**Computed change in volume per atom and distance to the site's neighbours of point defects in crystals that contain indium**

Below are the change in volume per atom and distance to the site's neighbours of 9 point defects in crystals that contain indium. Every value was computed with MACE-MPA-0 using MACE.

```
crystal     crystal structure                                                               defect  change in volume (%)  mean distance to neighbours (Å)
In2AsP                   R-3m                                           Si-doped, cell of 28 atoms                  0.48                             2.81
Ga2InAs2P                P3m1                                                             12.5% Se                 -0.19                             2.67
GaInSbP                  Pmm2                                                             12.5% Hf                 -0.52                             2.66
InAs              zinc blende                                                              3.7% Re                 -0.98                             2.44
Al2GaIn3N6               P3m1                                           As-doped, cell of 36 atoms                  3.68                             2.44
Sc6InN7                  C2/m                                            O-doped, cell of 28 atoms                 -0.30                             2.32
Sc2AlInN4                P2/m  Mn-doped, −0.5% biaxial strain in the (001) plane, cell of 32 atoms                 -0.67                             2.11
ScInCu2O4               P-3m1                                                               25% Zn                  0.68                             1.93
AlGaIn2O6               P-6m2                                           Si-doped, cell of 40 atoms                 -0.10                             1.78
```

- The distance to the site's neighbours ranges from 1.78 Å for Si-doped AlGaIn2O6 up to 2.81 Å for Si-doped In2AsP.
- Knowing the change in volume per atom of a crystal in this table tells one little about its distance to the site's neighbours.
- Of the crystals in the table, 3 contain phosphorus. Their mean distance to the site's neighbours is 2.71 Å, while that of the others is 2.17 Å.